Table of distance to the site's neighbours, change in volume per atom and substitution energy for rhodium-doped crystals

The table lists 11 rhodium-doped crystals. For each, it gives the distance to the site's neighbours, change in volume per atom and substitution energy. The values were calculated with PBEsol in VASP.

| crystal | crystal structure | defect | mean distance to neighbours (Å) | change in volume (%) | substitution energy (eV) |
|---|---|---|---|---|---|
| InCuSe2 | I-42d | Rh-doped, cell of 32 atoms | 2.403 | -2.3 | 1.71 |
| ZnS | P6_3mc | Rh-doped, cell of 36 atoms | 2.335 | 0.1 | 2.83 |
| Co | Fd-3m | Rh-doped, cell of 24 atoms | 2.714 | 0.9 | -0.27 |
| HfO2 | P4_2/nmc | Rh-doped, cell of 24 atoms | 1.974 | 0.2 | 9.90 |
| Al4CoNi3 | P4/mmm | Rh-doped, cell of 32 atoms | 2.513 | 1.2 | -0.80 |
| ZnO | wurtzite | Rh-doped, cell of 36 atoms | 2.112 | 1.2 | 4.42 |
| TiAl3Cu | P3m1 | Rh-doped, cell of 30 atoms | 2.668 | 0.5 | -1.69 |
| SnS2 | I4_1/amd | Rh-doped, cell of 24 atoms | 2.357 | -2.1 | 0.13 |
| NiO | R-3m | Rh-doped, cell of 28 atoms | 2.088 | 1.7 | 1.81 |
| Si2N2O | Cmc2_1 | Rh-doped, cell of 30 atoms | 1.926 | 1.8 | 7.75 |
| TiN | rock salt | Rh-doped, cell of 32 atoms | 2.138 | 0.6 | 5.94 |

The distance to the site's neighbours was largest for Rh-doped Co (2.714 Å) and smallest for Rh-doped Si2N2O (1.926 Å). We saw a tendency in the table. Where the substitution energy was higher, the distance to the site's neighbours was mostly smaller.

The tendency failed for Rh-doped TiN and Rh-doped NiO. Rh-doped TiN had a higher substitution energy (5.94 eV against 1.81 eV). But its distance to the site's neighbours of 2.138 Å was larger than the 2.088 Å of Rh-doped NiO. Among the crystals that contain oxygen, 4 in all, the distance to the site's neighbours averaged 2.025 Å. The remaining crystals averaged 2.447 Å. Neutral defects were used. Each energy counted atoms as exchanged with the pure elements.